### Results for films with (11-20) faces: ionisation energy and mean nearest-neighbour distance

With PBEsol in VASP 6.6.1, the ionisation energy and mean nearest-neighbour distance were calculated for 13 films with (11-20) faces, and the table collects the results.

```
crystal             crystal structure                    film  ionisation energy (eV)  mean nearest-neighbour distance (Å)
Zn5Se2S3(11-20)                   R3m                   5.8 Å                     6.0                               2.3035
GaInAsP(11-20)                   P3m1                   4.1 Å                     5.5                               2.3745
ZnHgSe2(11-20)                    R3m                  10.4 Å                     5.5                               2.4688
Al2GaIn2As5(11-20)                R3m                   8.3 Å                     5.1                               2.4929
GaInSbAs(11-20)                  P3m1                   4.3 Å                     5.2                               2.5107
GeSb2Se4(11-20)                  R-3m                   7.6 Å                     4.8                               2.5117
In5SbP4(11-20)                    R3m                   6.4 Å                     5.1                               2.5615
SrAl2Si2(11-20)                 P-3m1                  12.5 Å                     3.5                               2.6108
Y2CoAgBi2(11-20)                  R3m                   4.6 Å                     3.6                               2.6155
Y2Ni2BiSb(11-20)                  R3m                   8.9 Å                     3.6                               2.6216
GaInSb2(11-20)                   P3m1                   4.5 Å                     5.1                               2.6490
Sn5Te4Se(11-20)                  R-3m                   4.4 Å                     4.6                               2.8745
SrCd2Sb2(11-20)                     –  9 Å, Sb at the surface                     4.0                               2.9238
```

- At the extremes of ionisation energy stand Zn5Se2S3(11-20) with 6.0 eV and SrAl2Si2(11-20) with 3.5 eV.
- A larger mean nearest-neighbour distance mostly goes with a lower ionisation energy.
- An exception is Sn5Te4Se(11-20): its mean nearest-neighbour distance is larger than that of SrAl2Si2(11-20) (2.8745 Å against 2.6108 Å), yet its ionisation energy is higher (4.6 eV against 3.5 eV).
- The 5 crystals that contain indium have a mean ionisation energy of 5.2 eV, the others one of 4.5 eV.